Table of work function, mean nearest-neighbour distance and density of states near the Fermi level: sheets that contain niobium

Below are the work function, mean nearest-neighbour distance and density of states near the Fermi level for 9 sheets that contain niobium. All values are my own calculations, done with r2SCAN in VASP 6.6.1.

| crystal | work function (eV) | mean nearest-neighbour distance (Å) | DOS within 0.2 eV of the Fermi level (states/eV per atom) |
|---|---|---|---|
| NbTe2 | 5.17 | 2.8106 | 0.982 |
| Nb2MoS6 | 6.22 | 2.4327 | 0.688 |
| NbWTe3S | 5.13 | 2.5961 | 0.620 |
| NbSnTe4 | 5.21 | 2.8400 | 0.555 |
| NbMoSe4 | 5.66 | 2.5530 | 0.515 |
| Hf3NbSe8 | 5.15 | 2.6401 | 0.399 |
| Nb2PdTe6 | 4.84 | 2.7219 | 0.250 |
| Nb2PdSe6 | 5.33 | 2.5311 | 0.153 |
| Nb2PdS6 | 5.74 | 2.4034 | 0.135 |

Sorting by mean nearest-neighbour distance roughly reverses the order by work function, since larger mean nearest-neighbour distances tend to come with smaller work functions. An exception is NbSnTe4: its mean nearest-neighbour distance is larger than that of NbWTe3S (2.8400 Å against 2.5961 Å), yet its work function is larger (5.21 eV against 5.13 eV). Among the entries, 4 crystals contain tellurium. Their mean work function is 5.09 eV, while the others average 5.62 eV.